### Young's modulus and transverse speed of sound across crystals of space group Cmm2

Here are 16 crystals of space group Cmm2 with their Young's modulus and transverse speed of sound. These values come from SevenNet-l3i5 calculations run in SevenNet.

```
crystal      Young's modulus (GPa)  transverse speed of sound (km/s)
HfTiNb2O8                    197.6                               3.5
Ba3Ti2SnO9                   200.2                               3.6
MnFe2NiB2                    265.9                               3.7
HfTiTa2O8                    205.8                               3.1
Hf2SiGeO8                    295.0                               3.9
Hf2TiNbO8                    217.6                               3.4
HfGe2SnO8                    263.1                               3.8
MnFe2CoB2                    269.3                               3.6
W2SiGeO8                     264.4                               3.6
Mg2Bi3SbO12                  151.1                               2.9
ZrAg2PbTe4                     9.5                               0.8
SiGeSn2O8                    284.4                               4.3
Hf2TaWO8                     204.5                               2.9
Mg2BiSb3O12                  198.1                               3.5
SiGePb2O8                    163.5                               2.9
Si2Ge3Sn2C                    67.9                               2.3
```

Of all the entries, ZrAg2PbTe4 has the lowest Young's modulus (9.5 GPa), while Hf2SiGeO8 has the highest (295.0 GPa). There is a general tendency for the Young's modulus to be higher when the transverse speed of sound is higher, but it is a tendency, not a strict rule. For HfTiNb2O8 and Hf2TaWO8, the transverse speed of sound is 3.5 km/s and 2.9 km/s, and the Young's modulus is 197.6 GPa and 204.5 GPa. Here the crystal with the higher transverse speed of sound has the lower Young's modulus, against the tendency.